We calculated the band gaps of 17 crystals of space group R-3m that contain germanium with HSE06 in the unnamed code. The table collects the results. The structures had been relaxed with r2SCAN before these calculations. The column of mean atomic mass comes from the formula, not from the calculations.

```
crystal	band gap (eV)	mean atomic mass (u)
MoGeO2	0.00	50.1
Sc2GeS	0.00	48.7
Sc2GeTe	0.00	72.5
Sc2GeSe	0.00	60.4
Pt4GeTe5	0.00	149.1
Cu4GeTe5	0.00	96.5
GeSn4Te5	0.24	118.5
GeSnTe2	0.49	111.6
SiGe	0.95	50.4
Si3Ge2	0.96	45.9
GePb4Te5	1.02	153.9
Ge3Sn3N8	2.12	49.0
HfGe5N8	2.26	46.7
Zr3Ge3N8	2.29	43.1
Ge5SnN8	2.69	42.4
Si3Ge3N8	3.03	29.6
SiGe5N8	3.49	35.9
```

Where the band gap is larger, the mean atomic mass is mostly lower. Against this tendency, GePb4Te5 has a larger band gap than MoGeO2 (1.02 eV and 0.00 eV) and still a higher mean atomic mass (153.9 u and 50.1 u).